## Calculated substitution energy and distance to the site's neighbours for palladium-doped crystals

I ran PBEsol calculations in VASP for 7 palladium-doped crystals, and the table collects the resulting substitution energy and distance to the site's neighbours.

```json
[
  {"crystal": "Ag", "crystal structure": "fcc", "defect": "Pd-doped, cell of 27 atoms", "substitution energy (eV)": -0.141, "mean distance to neighbours (Å)": 2.8446},
  {"crystal": "HfNi5", "crystal structure": "F-43m", "defect": "Pd-doped, cell of 24 atoms", "substitution energy (eV)": -0.700, "mean distance to neighbours (Å)": 2.7866},
  {"crystal": "AlCu", "crystal structure": "NiAs type", "defect": "Pd-doped, cell of 36 atoms", "substitution energy (eV)": -1.547, "mean distance to neighbours (Å)": 2.6917},
  {"crystal": "NiPtSi", "crystal structure": "Imm2", "defect": "Pd-doped, +3% biaxial strain in the (110) plane, cell of 24 atoms", "substitution energy (eV)": -0.257, "mean distance to neighbours (Å)": 2.6539},
  {"crystal": "Ni4As3Se5", "crystal structure": "R3", "defect": "Pd-doped, cell of 24 atoms", "substitution energy (eV)": -0.053, "mean distance to neighbours (Å)": 2.5036},
  {"crystal": "InP", "crystal structure": "zinc blende", "defect": "Pd-doped, cell of 32 atoms", "substitution energy (eV)": 1.518, "mean distance to neighbours (Å)": 2.3365},
  {"crystal": "TiO2", "crystal structure": "Pbcn", "defect": "Pd-doped, cell of 24 atoms", "substitution energy (eV)": 8.383, "mean distance to neighbours (Å)": 1.9862}
]
```

If I sort the table by distance to the site's neighbours, Pd-doped Ag comes out on top at 2.8446 Å and Pd-doped TiO2 at the bottom at 1.9862 Å. As a rule of thumb, the substitution energy and the distance to the site's neighbours pull in opposite directions here: where the substitution energy is higher, the distance to the site's neighbours tends to be smaller. The rule does not hold for Pd-doped Ag compared with Pd-doped AlCu. Its substitution energy is higher (-0.141 eV versus -1.547 eV), but its distance to the site's neighbours is larger (2.8446 Å versus 2.6917 Å). The defects carry no charge, and their energies refer to atoms exchanged with the pure elements.